# Point defects in crystals that contain sulfur compared by distance to the site's neighbours, change in volume per atom and substitution energy

Given: the distance to the site's neighbours, change in volume per atom and substitution energy of 7 point defects in crystals that contain sulfur, as calculated with PET-MAD-S 1.6 in UPET.

| crystal | crystal structure | defect | mean distance to neighbours (Å) | change in volume (%) | substitution energy (eV) |
|---|---|---|---|---|---|
| RbCu4S3 | P4/mmm | La-doped, cell of 32 atoms | 3.54 | -5.17 | -1.951 |
| GaCuS2 | R-3m | Hg-doped, cell of 28 atoms | 2.70 | 1.94 | 1.415 |
| Ta3S5 | P1 | As-doped, cell of 32 atoms | 2.58 | 0.19 | 1.995 |
| Cu2ZnSnS4 | I-42m | Cd-doped, cell of 32 atoms | 2.52 | 1.69 | 0.473 |
| ZnCd2Hg3Te3S3 | Cm | P-doped, cell of 36 atoms | 2.32 | -0.20 | 0.935 |
| Cd3HgS4 | P-43m | Al-doped, cell of 32 atoms | 2.30 | -1.93 | -2.230 |
| Zr2CS | P6_3/mmc | Ti-doped, cell of 32 atoms | 2.22 | -1.17 | 0.527 |

As-doped Ta3S5 has the highest substitution energy in the table, 1.995 eV. Al-doped Cd3HgS4 has the lowest substitution energy, -2.230 eV. Crystals with a larger change in volume per atom mostly have a higher substitution energy. Cd-doped Cu2ZnSnS4 breaks this tendency: its change in volume per atom is larger than that of P-doped ZnCd2Hg3Te3S3 (1.69 % against -0.20 %), yet its substitution energy is lower (0.473 eV against 0.935 eV).

Neutral defects only, with energies for exchange of atoms with the pure elements.